The table lists volume per atom, bulk modulus and shear modulus for 8 crystals of space group I4/mmm. All values were calculated with PET-MAD-S 1.6 in UPET 0.3.1.

```
crystal	volume per atom (Å³)	bulk modulus (GPa)	shear modulus (GPa)
HfTi2CN2	10.6	257.97	161
Zr2HfTi2N5	11.1	224.56	137
Hf4NbN5	11.5	231.53	105
ScCu2	14.9	99.96	42
Zn3Te2S	21.9	42.54	26
Sr2HfSe4	29.3	53.44	26
Na3P	20.5	27.98	17
Na3Sb	25.7	21.82	12
```

Sort the rows by bulk modulus, and the shear modulus mostly rises along with it. Compare Hf4NbN5 with Zr2HfTi2N5. The bulk modulus is 231.53 GPa for Hf4NbN5 and 224.56 GPa for Zr2HfTi2N5. The shear modulus is 105 GPa and 137 GPa. So Hf4NbN5 has the higher bulk modulus and yet the lower shear modulus. Of the crystals, 3 contain nitrogen. Their mean bulk modulus is 238.02 GPa, against 49.15 GPa for the others. The bulk modulus of HfTi2CN2 is the highest here, at 257.97 GPa. That of Na3Sb is the lowest, at 21.82 GPa.